Survey of crystals of space group Pmm2 that contain phosphorus: lattice parameter c, band gap and formation energy

For 6 crystals of space group Pmm2 that contain phosphorus, the lattice parameter c, band gap and formation energy were calculated with PBE+D3(BJ), using CP2K 2026.2. The table collects the results. Unlike the other columns, the mean atomic mass comes from the chemical formula, not from the calculations.

```
crystal        c (Å)  band gap (eV)  formation energy (eV/atom)  mean atomic mass (u)
SrCaPI        7.4998          0.735                      -1.168                    71
In4SbAs2P     6.1665          0.000                      -0.138                    95
GaInSbP       6.0708          0.000                      -0.122                    84
Al4Sb3P       5.9656          0.622                      -0.198                    63
Al2In2SbAs2P  5.9406          0.538                      -0.235                    73
AlInAsP       5.7938          1.026                      -0.336                    62
```

In general, the band gap is smaller where the mean atomic mass is higher, though not in every case. SrCaPI and Al4Sb3P go against the tendency. With 71 u against 63 u, the mean atomic mass of SrCaPI is higher, while its band gap, 0.735 eV, is larger than that of Al4Sb3P, 0.622 eV.